Table of distance to the site's neighbours, change in volume per atom and substitution energy for antimony-doped crystals

Below are distance to the site's neighbours, change in volume per atom and substitution energy for 14 antimony-doped crystals. Every value is a calculated result. The calculations used PET-OMAD-S and were run in UPET 0.3.1.

| crystal | crystal structure | defect | mean distance to neighbours (Å) | change in volume (%) | substitution energy (eV) |
|---|---|---|---|---|---|
| Si2Ge5Sn | P3m1 | Sb-doped, cell of 32 atoms | 2.6350 | 0.349 | 0.3 |
| PtSn2 | fluorite | Sb-doped, cell of 24 atoms | 2.8158 | 0.462 | 0.3 |
| SiGe4Sn | P3m1 | Sb-doped, cell of 24 atoms | 2.6403 | 0.546 | 0.3 |
| Si3Ge | Amm2 | Sb-doped, +0.75% biaxial strain in the (11-20) plane, cell of 32 atoms | 2.5624 | 0.774 | 0.7 |
| Si4GeC3 | Cmm2 | Sb-doped, −3% biaxial strain in the (110) plane, cell of 32 atoms | 2.3301 | 1.051 | 2.1 |
| Si4GeC5 | I-4 | Sb-doped, cell of 40 atoms | 2.0828 | 1.473 | 1.9 |
| Si5Ge7 | C2 | Sb-doped, cell of 36 atoms | 2.6182 | 1.505 | 0.7 |
| Si5Ge3 | Pmm2 | Sb-doped, cell of 32 atoms | 2.5859 | 1.611 | 0.8 |
| SiGe2 | I-4m2 | Sb-doped, cell of 30 atoms | 2.6271 | 1.881 | 0.7 |
| Si3Ge5Sn2 | R3m | Sb-doped, cell of 30 atoms | 2.6972 | 1.941 | 0.5 |
| Si2GeSn | P-4m2 | Sb-doped, cell of 32 atoms | 2.7314 | 1.981 | 0.4 |
| Cu3AsS4 | Pmn2_1 | Sb-doped, cell of 32 atoms | 2.5279 | 2.499 | 1.4 |
| Ni4Si3Ge | R3 | Sb-doped, cell of 32 atoms | 2.6020 | 2.754 | 1.5 |
| Co3NiSi8 | Pm-3m | Sb-doped, cell of 24 atoms | 2.4080 | 3.445 | 1.8 |

The distance to the site's neighbours is largest for Sb-doped PtSn2 (2.8158 Å) and smallest for Sb-doped Si4GeC5 (2.0828 Å). In this table, a higher substitution energy tends to go with a smaller distance to the site's neighbours. The tendency has exceptions. Compare Sb-doped Si3Ge5Sn2 with Sb-doped Si2Ge5Sn. The substitution energy is 0.5 eV for Sb-doped Si3Ge5Sn2 and 0.3 eV for Sb-doped Si2Ge5Sn, so it is higher for Sb-doped Si3Ge5Sn2. The distance to the site's neighbours is 2.6972 Å for Sb-doped Si3Ge5Sn2 and 2.6350 Å for Sb-doped Si2Ge5Sn, which is larger for Sb-doped Si3Ge5Sn2. Of the crystals in the table, 5 contain tin. Their mean distance to the site's neighbours is 2.7039 Å. For the rest the mean is 2.4827 Å.

The workflow treats the defects as neutral. The reference for exchanged atoms is the pure elements.